We start with 10 crystals of four elements. Their band gaps were calculated with HSE06 in the unnamed plane-wave code, and the table shows the results. Keep in mind that a different method, PBEsol, was used to relax the crystal structures before these calculations were done. Do not mistake the mean atomic mass for a computed property, because it comes straight from the formula of each crystal.

```
crystal	structure	band gap (eV)	mean atomic mass (u)
Ba2CaSn3O9	Cmmm	2.9	54.32
Sr2TiMoO6	I4/m	0.0	41.51
Sr2ZnAsP	Cmc2_1	1.3	69.30
Al2In3SbP4	Cm	1.6	64.41
TaPb2BiO6	Pmm2	2.3	90.03
GaInAsN	R3m	0.0	68.37
Mg2Zn5Te6S	R3m	1.7	83.80
Sc2InCu3O6	C2/m	3.2	40.95
LaSc2S4Cl	P4/mmm	1.5	49.06
MgTaNbO6	P-42_1m	3.9	43.79
```

The mean atomic mass and the band gap seem to vary independently in this set of crystals, with no clear pattern linking them. Sr2TiMoO6 and Sc2InCu3O6 have nearly the same mean atomic mass, 41.51 u and 40.95 u, but clearly different values of band gap: 0.0 eV and 3.2 eV. It helps to split the table in two. Of the crystals, 5 contain oxygen, and their mean band gap is 2.5 eV, whereas the other crystals have a mean of 1.2 eV.